## Maximum shift of a host atom, outward shift of the neighbours and defect formation energy of point defects in crystals that contain ruthenium

Here are 16 point defects in crystals that contain ruthenium with their maximum shift of a host atom, outward shift of the neighbours and defect formation energy. The values were calculated with PET-OMAD-S, using UPET.

```
crystal      crystal structure                                                             defect  max. shift of a host atom (Å)  mean outward shift of neighbours (Å)  defect formation energy (eV)
Al3Ru4Mo                I4/mmm                                       Mo vacancy, cell of 31 atoms                          0.072                                 -0.02                          3.96
Al4Co2CuRu              I4/mmm                                Cu-on-Ru antisite, cell of 32 atoms                          0.019                                  0.01                          0.92
TiRu                 CsCl type                                Ti-on-Ru antisite, cell of 32 atoms                          0.029                                  0.03                          0.43
NbAlRu2                Heusler                                Nb-on-Al antisite, cell of 32 atoms                          0.033                                  0.00                          1.77
Ru2B3                 P6_3/mmc                   Ru-on-B antisite (6-fold site), cell of 40 atoms                          0.183                                  0.18                          7.27
TiIr2RuO8                 Cmm2                  Ti-on-Ir antisite (site 2 of 2), cell of 24 atoms                          0.057                                 -0.01                         -6.31
Ru4Si3Ge                    R3                                       Ge vacancy, cell of 31 atoms                          0.129                                 -0.06                          2.52
RuSb2                     Pnnm                                       Sb vacancy, cell of 23 atoms                          0.284                                  0.06                          3.23
Al6NiRh2Ru3               Immm         Al vacancy (next to 2 Ni, 2 Rh and 4 Ru), cell of 23 atoms                          0.053                                 -0.01                          3.77
RuMo                   WC type                                Ru-on-Mo antisite, cell of 36 atoms                          0.030                                 -0.02                         -0.31
TaRuN                   P4/nmm                                       Ru vacancy, cell of 23 atoms                          0.038                                 -0.02                          1.23
LaRu2Si2                I4/mmm                                Si-on-Ru antisite, cell of 25 atoms                          0.107                                  0.10                          1.08
PtRu3               Cu3Au type                                       Pt vacancy, cell of 31 atoms                          0.038                                 -0.04                          3.39
Al4CuRu                   R-3m                                Cu-on-Ru antisite, cell of 24 atoms                          0.020                                  0.01                          0.20
Al2CuRu                   Cmmm  Ru-on-Cu antisite (next to 8 Al, 3 Cu and 3 Ru), cell of 32 atoms                          0.067                                 -0.02                         -0.68
Al6Cu2Ru                 P-3m1                                       Cu vacancy, cell of 35 atoms                          0.725                                 -0.07                          0.78
```

If you sort the crystals by maximum shift of a host atom, the outward shift of the neighbours jumps around without any clear trend. The Ru-on-B antisite in Ru2B3 has the largest outward shift of the neighbours in the table, at 0.18 Å. The smallest outward shift of the neighbours belongs to the Cu vacancy in Al6Cu2Ru, at -0.07 Å. All defects here are neutral. Their energies are for atoms exchanged with the pure elements.